# Calculated volume per atom and density for elemental crystals

Here you find 8 elemental crystals, each with its volume per atom and density. These numbers come from PBEsol+rVV10 calculations run in Quantum ESPRESSO.

```
crystal       volume per atom (Å³)  density (g/cm³)
Co (hcp)                     10.19              9.6
V (hcp)                      13.06              6.5
Pt (fcc)                     14.64             22.1
Nb (bcc)                     17.24              8.9
As (Pm-3m)                   19.05              6.5
Hf (fcc)                     20.98             14.1
Bi (R-3m)                    33.09             10.5
Pb (diamond)                 39.06              8.8
```

The largest volume per atom in the table belongs to Pb, with 39.06 Å³, and the smallest to Co, with 10.19 Å³. There is no clear connection between the volume per atom and the density of these crystals. The density follows from two numbers: the mean atomic mass in u and the volume per atom in Å³. Their ratio, times 1.6605, gives the density in g/cm³.